The elastic constant C33, Debye temperature, elastic constant C13 and Young's modulus of crystals that contain oxygen

For 14 crystals that contain oxygen, the table gives the elastic constant C33, Debye temperature, elastic constant C13 and Young's modulus. These are calculated values, obtained with PET-OMAD-S in UPET 0.3.1.

| crystal | structure | C33 (GPa) | elastic Debye temperature (K) | C13 (GPa) | Young's modulus (GPa) |
|---|---|---|---|---|---|
| Ca4Bi2O | I4/mmm | 85 | 262.9 | 22.7 | 75 |
| LiTaO3 | R-3 | 111 | 324.8 | 23.9 | 88 |
| GaAuO2 | P6_3/mmc | 437 | 354.8 | 108.6 | 163 |
| CaTa2O6 | P-31m | 105 | 383.5 | 57.6 | 134 |
| Ca4P2O | I4/mmm | 124 | 492.2 | 29.9 | 111 |
| Sr2VInO6 | P4/mmm | 276 | 497.7 | 78.9 | 181 |
| WMoO6 | P4/nmm | 145 | 522.1 | 77.9 | 203 |
| La3Ge2N3O4 | I-4m2 | 331 | 538.6 | 135.6 | 268 |
| BeSO4 | I-4 | 89 | 547.5 | 24.4 | 79 |
| MoTe3O12 | R-3 | 160 | 547.7 | 74.3 | 196 |
| K2W3O9 | P-3m1 | 336 | 592.8 | 157.8 | 319 |
| GeO2 | rutile | 529 | 715.2 | 164.7 | 323 |
| CaMgSi2O6 | R-3 | 236 | 773.5 | 38.0 | 219 |
| MgSiO3 | R-3 | 347 | 918.2 | 76.8 | 309 |

If you sort the crystals by Young's modulus, the Debye temperature mostly increases along with it, though a few crystals break the pattern. One exception is GaAuO2, with a Young's modulus of 163 GPa and a Debye temperature of 354.8 K, compared with BeSO4, with a Young's modulus of 79 GPa and a Debye temperature of 547.5 K. Its Young's modulus is higher, but its Debye temperature is lower. A second exception is La3Ge2N3O4 against MoTe3O12: La3Ge2N3O4 has the higher Young's modulus (268 GPa against 196 GPa), yet its Debye temperature of 538.6 K is lower than the 547.7 K of MoTe3O12. In this table, MgSiO3 has the highest Debye temperature, at 918.2 K, and Ca4Bi2O the lowest, at 262.9 K.

One caution: calculations of this type do not show which of these crystals can be made, and some of them exist only on paper.